For this screening we calculated the outward shift of the neighbours and maximum shift of a host atom of 10 point defects in crystals that contain germanium using SevenNet-0 as implemented in SevenNet 0.13.0, and the results are collected in the table.

```
crystal     crystal structure                                             defect  mean outward shift of neighbours (Å)  max. shift of a host atom (Å)
Si2Ge3Sn                 Imm2                       Sn vacancy, cell of 29 atoms                                 −0.39                          0.489
Ge                   P6_3/mmc                       Ge vacancy, cell of 47 atoms                                 −0.34                          0.348
SiGe                     R-3m                       Ge vacancy, cell of 51 atoms                                 −0.31                          0.315
Si11Ge                     Cm        Si vacancy (site 9 of 11), cell of 35 atoms                                 −0.21                          0.268
GeI2                        –          I-on-Ge antisite, sheet, cell of 36 atoms                                  0.23                          0.230
Si3GeSn2N8                 Pm  Ge-on-Sn antisite (site 1 of 2), cell of 28 atoms                                 −0.16                          0.206
Si2Ge3SnN8                 Pm  Sn-on-Ge antisite (site 1 of 3), cell of 28 atoms                                  0.14                          0.176
SiGe2SnO8                Cmm2  Sn-on-Ge antisite (site 2 of 2), cell of 24 atoms                                  0.11                          0.132
SiGeO4                   Pnc2                Si-on-Ge antisite, cell of 24 atoms                                 −0.07                          0.079
Si7Ge                      Pm  Ge-on-Si antisite (site 1 of 7), cell of 32 atoms                                  0.05                          0.051
```

Among these crystals, the Sn vacancy in Si2Ge3Sn has the largest maximum shift of a host atom, at 0.489 Å, while the Ge-on-Si antisite in Si7Ge has the smallest maximum shift of a host atom, at 0.051 Å. There is a general tendency for a larger maximum shift of a host atom to come with a smaller outward shift of the neighbours, with some exceptions. An exception to this trend shows up with the I-on-Ge antisite in GeI2 and the Si-on-Ge antisite in SiGeO4. Although the I-on-Ge antisite in GeI2 has the larger maximum shift of a host atom of the two (0.230 Å against 0.079 Å), its outward shift of the neighbours is larger, at 0.23 Å against −0.07 Å. The Sn-on-Ge antisite in Si2Ge3SnN8 and the Ge-on-Si antisite in Si7Ge break the pattern as well: the Sn-on-Ge antisite in Si2Ge3SnN8 has the larger maximum shift of a host atom (0.176 Å against 0.051 Å), yet its outward shift of the neighbours is larger than that of the Ge-on-Si antisite in Si7Ge (0.14 Å against 0.05 Å).